For 12 tin-doped crystals, the distance to the site's neighbours, substitution energy and density of states near the Fermi level listed here were obtained from calculations with r2SCAN+rVV10, carried out in the unnamed plane-wave code.

```
crystal,crystal structure,defect,mean distance to neighbours (Å),substitution energy (eV),DOS within 0.4 eV of the Fermi level (states/eV per atom)
Al2Ga4PN5,P3m1,"Sn-doped, cell of 48 atoms",2.103,4.7,0.1
ScGeSbTe4,R3m,"Sn-doped, cell of 28 atoms",3.125,-0.7,0.1
Al6Ni2CuPt,P3m1,"Sn-doped, cell of 30 atoms",2.537,1.1,0.2
CoSi2,fluorite,"Sn-doped, cell of 24 atoms",2.625,4.1,0.2
NiSi,Pnma,"Sn-doped, cell of 32 atoms",2.555,1.3,0.3
MnAl12,Im-3,"Sn-doped, cell of 26 atoms",2.855,0.8,0.3
Al7Cu,P2/m,"Sn-doped, cell of 32 atoms",2.910,1.0,0.4
VO2,P4_2/mnm,"Sn-doped, cell of 24 atoms",2.041,2.7,0.4
Mg2AlIn,P2/m,"Sn-doped, cell of 32 atoms",3.184,-0.4,0.4
FeGe2,I4/mcm,"Sn-doped, cell of 24 atoms",2.953,0.3,0.4
MoN,P6_3mc,"Sn-doped, cell of 32 atoms",2.293,4.9,0.4
Ti2GaN,P6_3/mmc,"Sn-doped, cell of 32 atoms",2.908,0.4,0.4
```

Taken as a whole, the table shows a lower substitution energy for crystals whose distance to the site's neighbours is larger. Compare Sn-doped CoSi2 and Sn-doped Al6Ni2CuPt: the distance to the site's neighbours is larger for Sn-doped CoSi2 (2.625 Å against 2.537 Å), whereas the substitution energy of Sn-doped CoSi2 is higher (4.1 eV against 1.1 eV). This does not follow the tendency.

The energies given here are for neutral defects and assume exchange of atoms with the pure elements.